### Computed values for crystals of the NiAs type: bulk modulus and lattice parameter c

Below, the bulk modulus and lattice parameter c of 10 crystals of the NiAs type are shown. These values were obtained from LDA calculations in SIESTA.

| crystal | bulk modulus (GPa) | c (Å) |
|---|---|---|
| InBi | 53 | 7.831 |
| SnS | 57 | 7.285 |
| GeSe | 65 | 6.928 |
| InP | 85 | 6.503 |
| GaAs | 84 | 6.345 |
| SiGe | 82 | 5.909 |
| PdS | 162 | 5.644 |
| PdSe | 138 | 5.617 |
| WN | 408 | 5.609 |
| PdTe | 121 | 5.562 |

Crystals with a larger lattice parameter c mostly have a lower bulk modulus. This is a tendency, not a strict rule. One exception is InP compared with SiGe: InP has the larger lattice parameter c of the two (6.503 Å against 5.909 Å), yet its bulk modulus is higher (85 GPa against 82 GPa). The lattice parameter c is almost equal for WN (5.609 Å) and PdTe (5.562 Å). The bulk modulus, however, is 408 GPa for WN and 121 GPa for PdTe.